Computed volume per atom and band gap of crystals that contain nitrogen

For 10 crystals that contain nitrogen, the table gives volume per atom and band gap. The values come from PBE+D3 calculations run in GPAW.

```
crystal           volume per atom (Å³)  band gap (eV)
Ga3AlN4 (P-43m)                 11.613            2.2
ZnSiN2 (R3m)                    10.616            0.7
AlBN2 (P-6m2)                   12.507            2.3
MgGeN2 (R3m)                    12.139            0.1
Ga2PN (P-4m2)                   16.048            0.0
Ga4As3N (P-43m)                 20.063            0.0
Ga3InN4 (P-43m)                 12.842            0.9
MgSnN2 (R3m)                    14.193            0.0
BN (zinc blende)                 5.904            4.5
Al4PN3 (P3m1)                   12.586            0.0
```

On the whole, volume per atom runs against band gap: where the band gap is larger, the volume per atom tends to be smaller. Compare AlBN2 with ZnSiN2. AlBN2 has the larger band gap, 2.3 eV against 0.7 eV, and still its volume per atom of 12.507 Å³ is larger than the 10.616 Å³ of ZnSiN2.